The table below lists the basal-plane phonon-limited resistivity at 300 K, product of resistivity and mean free path and mean nearest-neighbour distance of 8 crystals of space group P-6m2, as calculated with PBEsol in the unnamed code.

```
crystal  basal-plane phonon-limited resistivity at 300 K (μΩ cm)  resistivity × mean free path (×10⁻¹⁶ Ω m²)  mean nearest-neighbour distance (Å)
Mo2SbP                                                     28.00                                       10.53                                2.514
TiNb2N3                                                    24.94                                       20.16                                2.179
Mo2BAs                                                     23.81                                       14.52                                2.339
AlMoC2                                                     10.24                                       11.97                                2.010
AlRu5                                                       9.17                                        7.54                                2.614
AlWC2                                                       8.58                                       11.52                                2.022
IrRu3                                                       7.07                                        5.24                                2.630
Al3Ag                                                       6.35                                        7.83                                2.812
```

- Of the crystals listed, Al3Ag has the largest mean nearest-neighbour distance (2.812 Å), while AlMoC2 has the smallest mean nearest-neighbour distance (2.010 Å).
- Crystals with a larger mean nearest-neighbour distance are generally found to have a smaller product of resistivity and mean free path, although the trend is not followed in every case.
- The trend does not hold for TiNb2N3 and AlMoC2: although TiNb2N3 has the larger mean nearest-neighbour distance of the two (2.179 Å against 2.010 Å), its product of resistivity and mean free path of 20.16 ×10⁻¹⁶ Ω m² is larger than the 11.97 ×10⁻¹⁶ Ω m² of AlMoC2.
- A further exception is given by Mo2BAs and AlWC2: Mo2BAs has the larger mean nearest-neighbour distance (2.339 Å against 2.022 Å), yet its product of resistivity and mean free path of 14.52 ×10⁻¹⁶ Ω m² is larger than the 11.52 ×10⁻¹⁶ Ω m² found for AlWC2.